Distance to the site's neighbours and gap between filled and empty levels across sulfur-doped crystals that contain selenium

The table lists distance to the site's neighbours and gap between filled and empty levels for 10 sulfur-doped crystals that contain selenium. All values were calculated with PBE in VASP 6.6.1.

| crystal | crystal structure | defect | mean distance to neighbours (Å) | gap between filled and empty levels (eV) |
|---|---|---|---|---|
| MgH2SeO5 | C2/c | S-doped, cell of 36 atoms | 1.49 | 3.54 |
| Ge2SnTe2Se | P3m1 | S-doped, cell of 24 atoms | 2.53 | 0.31 |
| MgHgSe2 | P-4m2 | S-doped, cell of 32 atoms | 2.55 | 0.57 |
| MgCd2Se3 | P3m1 | S-doped, cell of 24 atoms | 2.58 | 1.00 |
| Li4PbSe2I2 | P4/mmm | S-doped, cell of 36 atoms | 2.59 | 0.00 |
| HgCdSe2 | P3m1 | S-doped, cell of 36 atoms | 2.60 | 0.00 |
| Y4MgZnSe8 | F-43m | S-doped, cell of 28 atoms | 2.69 | 0.70 |
| Sb2Te2Se | – | S-doped, sheet, cell of 35 atoms | 2.71 | 0.79 |
| PbSe | rock salt | S-doped, cell of 32 atoms | 3.05 | 0.41 |
| Sb2As2Te5Se | Cm | S-doped, cell of 30 atoms | 3.10 | 0.45 |

Averaged over the 4 crystals that contain magnesium, the gap between filled and empty levels is 1.45 eV. Over all other crystals it is 0.33 eV. In this table the distance to the site's neighbours neither rises nor falls with the gap between filled and empty levels in any clear way.